## Crystals that contain phosphorus compared by volume per atom and density

We calculate the volume per atom and density of 10 crystals that contain phosphorus with LDA in SIESTA and collect the values in the table below. We obtain the mean atomic mass from the formula, not from the calculations.

```
crystal     structure  volume per atom (Å³)  mean atomic mass (u)  density (g/cm³)
Bi8PSe3          P3m1                  29.0                   162             9.25
TaNb5P6          Amm2                  15.4                    69             7.49
Ga2PN          P4/mmm                  13.1                    46             5.85
Ga6As4PN           Cm                  19.9                    64             5.31
MgHgPBr           R3m                  27.0                    84             5.17
In4AsP3         P-43m                  25.7                    78             5.07
Ga3P2N         Cmc2_1                  16.4                    48             4.80
Al3Ga2Sb4P        R3m                  26.7                    74             4.59
Ga4B3P7            Cm                  15.9                    38             3.95
Mg2SnPF3       P4/mmm                  17.1                    36             3.55
```

In most pairs of crystals, the one with the higher mean atomic mass also has the larger volume per atom. Compare TaNb5P6 with Mg2SnPF3: TaNb5P6 has the higher mean atomic mass (69 u versus 36 u) but the smaller volume per atom (15.4 Å³ versus 17.1 Å³). Crystals that contain nitrogen (3 of them) reach a mean volume per atom of 16.5 Å³, against 22.4 Å³ for the rest. The volume per atom ranges from 13.1 Å³ for Ga2PN to 29.0 Å³ for Bi8PSe3.